Calculated maximum zone-centre phonon frequency without LO shift and Young's modulus of crystals of space group P6/mmm

Using VASP 6.6.1 at the PBEsol level, we calculated the maximum zone-centre phonon frequency without LO shift and Young's modulus of 9 crystals of space group P6/mmm. The results are tabulated below. The mean atomic mass in the table is not a calculated result but follows directly from the chemical formula.

| crystal | max. phonon at Γ, no LO shift (cm⁻¹) | Young's modulus (GPa) | mean atomic mass (u) |
|---|---|---|---|
| SrGa2Au3 | 196.84 | 79 | 136.3 |
| LaGa2 | 247.09 | 135 | 92.8 |
| LaCu5 | 247.97 | 95 | 76.1 |
| LaAl3Ag2 | 382.49 | 137 | 72.6 |
| CdCu5 | 326.56 | 126 | 71.7 |
| SrCu5 | 257.57 | 97 | 67.6 |
| CaCu5 | 269.02 | 121 | 59.6 |
| NbAl2 | 389.51 | 164 | 49.0 |
| VB2 | 944.54 | 599 | 24.2 |

Crystals with a higher Young's modulus generally have a higher maximum zone-centre phonon frequency without LO shift as well, although the trend is not without exceptions. Compare LaGa2 with SrCu5: the former has the higher Young's modulus, at 135 GPa against 97 GPa, but its maximum zone-centre phonon frequency without LO shift of 247.09 cm⁻¹ is lower than the 257.57 cm⁻¹ of SrCu5.